# Computed maximum shift of a host atom and outward shift of the neighbours of selected point defects in crystals that contain oxygen

This table reports calculated maximum shift of a host atom and outward shift of the neighbours for 6 point defects in crystals that contain oxygen. The calculations used PET-OMAD-S in UPET.

\begin{tabular}{lrrrr}
\hline
crystal & crystal structure & defect & max. shift of a host atom (Å) & mean outward shift of neighbours (Å) \\
\hline
TiWO4 & P-42\_1m & Ti-on-W antisite, cell of 24 atoms & 0.2 & 0.014 \\
SrW4O12 & Im-3m & W vacancy, cell of 33 atoms & 0.4 & 0.100 \\
HfTiPb2O6 & P4mm & O vacancy (next to 1 Hf and 1 Ti), cell of 29 atoms & 0.3 & 0.121 \\
TaWO4 & Cmmm & W vacancy, cell of 23 atoms & 0.3 & 0.161 \\
ZrTi2Pb3O9 & Pm & Pb vacancy (6-fold site), cell of 29 atoms & 0.7 & 0.248 \\
YTaPb2O6 & Amm2 & Pb vacancy, cell of 29 atoms & 0.7 & 0.406 \\
\hline
\end{tabular}

Among the entries, the largest outward shift of the neighbours belongs to the Pb vacancy in YTaPb2O6, at 0.406 Å, and the smallest to the Ti-on-W antisite in TiWO4, at 0.014 Å. For the majority of entries, a larger maximum shift of a host atom is accompanied by a larger outward shift of the neighbours. The tendency does not hold for the W vacancy in SrW4O12 relative to the W vacancy in TaWO4: with 0.4 Å against 0.3 Å, the W vacancy in SrW4O12 has the larger maximum shift of a host atom, but its outward shift of the neighbours of 0.100 Å is smaller than that of the W vacancy in TaWO4, 0.161 Å. A mean outward shift of the neighbours of 0.258 Å is found for the 3 crystals that contain lead, against 0.092 Å for the rest.